For 6 crystals of space group R3m I calculated the maximum zone-centre phonon frequency without LO shift, band gap and minimum optical phonon frequency with PBE, running the calculations in VASP. The results are in the table that follows.

| crystal | max. phonon at Γ, no LO shift (cm⁻¹) | band gap (eV) | min. optical phonon at Γ (cm⁻¹) |
|---|---|---|---|
| AlGaO3 | 736.81 | 2.810 | 170.20 |
| CdZnS2 | 309.00 | 1.267 | 55.92 |
| Si3Ge | 481.60 | 0.561 | 95.56 |
| AlInBiSb | 291.10 | 0.000 | 33.07 |
| SnSb7 | 142.69 | 0.000 | 39.29 |
| GaSbAs2 | 262.21 | 0.000 | 28.93 |

A higher maximum zone-centre phonon frequency without LO shift usually goes with a larger band gap here. The tendency does not hold for Si3Ge and CdZnS2. The maximum zone-centre phonon frequency without LO shift of Si3Ge is 481.60 cm⁻¹ and that of CdZnS2 is 309.00 cm⁻¹, but the band gap of Si3Ge, 0.561 eV, is smaller than the 1.267 eV of CdZnS2. If I take the 3 crystals that contain antimony, their band gaps average 0.000 eV. For the rest of the table the average is 1.546 eV.